This table covers 13 point defects in crystals that contain cobalt. For each, it gives the maximum atomic spin moment and density of states near the Fermi level. We calculated them with WC in GPAW 26.7.0. These calculations start from structures relaxed beforehand with PBEsol.

```
crystal    crystal structure                               defect  max. spin moment of an atom (μB)  DOS within 0.4 eV of the Fermi level (states/eV per atom)
Al7Co                  P-6m2           Cu-doped, cell of 32 atoms                               0.0                                                      0.451
AlFeCo2              Heusler           Ga-doped, cell of 32 atoms                               2.6                                                      0.453
LiCoAs                P4/nmm  As-on-Li antisite, cell of 24 atoms                               0.1                                                      0.625
Co3NiSi4              P4/mmm                             16.7% Fe                               1.0                                                      0.629
CoCuO4                  Cmmm           Au-doped, cell of 24 atoms                               0.9                                                      0.681
TiAlCoPt                Pmmm                               25% Ni                               0.7                                                      0.862
Fe3Co2Ni7               Pmmm                             14.3% Au                               2.8                                                      0.883
CoO                     R-3m         Co vacancy, cell of 27 atoms                               2.3                                                      0.883
Co3Cu3Pt2               P4mm                               25% Ir                               1.7                                                      0.918
Co2B                  I4/mcm           Cl-doped, cell of 24 atoms                               0.9                                                      1.052
MnCo4Ni3               P-4m2                               25% Fe                               2.6                                                      1.246
Co                       fcc           Re-doped, cell of 27 atoms                               1.6                                                      1.306
TiCo2            cubic Laves            V-doped, cell of 24 atoms                               0.0                                                      1.431
```

There is no clear trend between the density of states near the Fermi level and the maximum atomic spin moment among these crystals. The density of states near the Fermi level of Cu-doped Al7Co (0.451 states/eV per atom) is close to that of Ga-doped AlFeCo2 (0.453 states/eV per atom). The maximum atomic spin moment is not. It is 0.0 μB for Cu-doped Al7Co and 2.6 μB for Ga-doped AlFeCo2.